The following data cover 12 crystals that contain platinum. Their density of states near the Fermi level, formation energy, degree of spin polarisation near the Fermi level and net spin moment per atom were calculated with PBEsol, using GPAW.

| crystal | structure | DOS within 0.2 eV of the Fermi level (states/eV per atom) | formation energy (eV/atom) | degree of spin polarisation (%) | net moment per atom (μB) |
|---|---|---|---|---|---|
| MnCoPdPt5 | Pmm2 | 1.2 | −0.1236 | 2.6 | 0.80 |
| Al3CoNiPt | Amm2 | 0.5 | −0.7082 | 14.8 | 0.11 |
| Al2CoPt | P2_1 | 0.7 | −0.7069 | 18.0 | 0.15 |
| Al3CoPt4 | P3m1 | 0.6 | −0.5211 | 26.9 | 0.16 |
| VPt4Ge | P-6m2 | 0.9 | −0.3003 | 30.2 | 0.19 |
| MnFe2NiPt2 | P4/mmm | 0.9 | −0.1026 | 34.9 | 1.75 |
| Fe3Ni2Pt | C2/m | 0.6 | −0.1062 | 37.0 | 1.59 |
| Fe2NiPt | Cmmm | 0.6 | −0.1097 | 39.4 | 1.59 |
| Fe2Ni2PdPt3 | Pmm2 | 0.9 | −0.1394 | 51.9 | 1.14 |
| Fe2Ni3Pt | P4/mmm | 1.0 | −0.0331 | 52.6 | 1.23 |
| CoCuPt | P3m1 | 0.9 | 0.0452 | 62.2 | 0.64 |
| V2NiPtSi2 | R3m | 0.9 | −0.3896 | 88.8 | 0.33 |

Crystals with a higher formation energy tend to have a larger net spin moment per atom as well. CoCuPt is an exception: its formation energy is higher than that of Fe2NiPt (0.0452 eV/atom against −0.1097 eV/atom), yet its net spin moment per atom is smaller (0.64 μB against 1.59 μB).

Taking the 3 crystals that contain aluminium separately gives a mean formation energy of −0.6454 eV/atom, while the remaining crystals average −0.1399 eV/atom. Of the crystals listed, CoCuPt has the highest formation energy (0.0452 eV/atom) and Al3CoNiPt the lowest formation energy (−0.7082 eV/atom).